## Results for crystals of space group P-4m2: Fermi velocity and volume per atom

Listed below are the Fermi velocity and volume per atom of 12 crystals of space group P-4m2, as calculated with PBE using Quantum ESPRESSO 7.5. The mean atomic mass is not a calculated quantity. It follows directly from the chemical formula. It is known that PBE usually yields slightly larger volumes than measured. The resulting densities are therefore slightly too low.

| crystal | mean Fermi velocity (×10⁵ m/s) | volume per atom (Å³) | mean atomic mass (u) |
|---|---|---|---|
| WSiC2 | 3.92 | 11.9 | 59 |
| CdCuS2 | 2.91 | 21.6 | 60 |
| TiAlN2 | 2.97 | 11.5 | 26 |
| Ga2SbN | 6.15 | 19.6 | 69 |
| GaSbP2 | 5.19 | 25.5 | 63 |
| GaSbAs2 | 5.14 | 29.0 | 85 |
| Cr2HF | 1.52 | 10.7 | 31 |
| AlSbP2 | 5.00 | 25.3 | 53 |
| InAsN2 | 6.18 | 15.2 | 54 |
| GaSbN2 | 3.96 | 15.1 | 55 |
| VFeN2 | 2.23 | 10.2 | 34 |
| Cu2NF | 3.39 | 12.1 | 40 |

- The volumes per atom and Fermi velocities in the table are broadly correlated: crystals with a larger volume per atom mostly show a higher Fermi velocity.
- An exception to this trend is CdCuS2: its volume per atom is larger than that of WSiC2 (21.6 Å³ vs 11.9 Å³), yet its Fermi velocity is lower (2.91 ×10⁵ m/s vs 3.92 ×10⁵ m/s).
- GaSbAs2 and InAsN2 constitute a further exception. The volume per atom of GaSbAs2 (29.0 Å³) is larger than that of InAsN2 (15.2 Å³), but its Fermi velocity (5.14 ×10⁵ m/s) is lower than that of InAsN2 (6.18 ×10⁵ m/s).
- The Fermi velocity ranges from 1.52 ×10⁵ m/s for Cr2HF to 6.18 ×10⁵ m/s for InAsN2.
- Among the crystals in the table, 5 contain antimony. Their mean Fermi velocity is 5.09 ×10⁵ m/s, while that of the others is 3.30 ×10⁵ m/s.
- Descending the group in the series GaSbN2 3.96 ×10⁵ m/s, GaSbP2 5.19 ×10⁵ m/s, GaSbAs2 5.14 ×10⁵ m/s does not change the Fermi velocity in a consistent direction.